## Crystals that contain titanium: density and volume per atom

Here are calculated values for 10 crystals that contain titanium, covering density and volume per atom, obtained with PBE using VASP. Unlike the other columns, the mean atomic mass is simply worked out from the formula.

```
crystal      structure  density (g/cm³)  volume per atom (Å³)  mean atomic mass (u)
Y5Ti             F-43m             4.40                  30.9                  82.1
Ca3Ti       Cu3Au type             2.09                  33.3                  42.0
Ti2Co     antifluorite             5.30                  16.1                  51.6
TiGe       zinc blende             4.01                  24.9                  60.2
Mg3TiN3         P6/mmm             2.75                  14.0                  23.3
Ti4Bi2Te         P-4m2             7.77                  22.5                 105.3
Ti2SeS          Pmn2_1             5.22                  16.4                  51.7
Ti3Ge2           Pm-3m             4.70                  20.4                  57.8
TiBH              Imma             3.91                   8.4                  19.9
ZrTi3C4           Cmmm             5.37                  10.9                  35.4
```

Crystals with a higher mean atomic mass tend to have a larger volume per atom as well, though the trend is not strict. This does not hold for Ti4Bi2Te and Ca3Ti: the mean atomic mass of Ti4Bi2Te is higher (105.3 u compared with 42.0 u), but its volume per atom is smaller, 22.5 Å³ against 33.3 Å³. Ca3Ti has the largest volume per atom in the table at 33.3 Å³, while TiBH has the smallest at 8.4 Å³. As is usual for PBE, the volumes are likely slightly too large and the densities therefore slightly too low.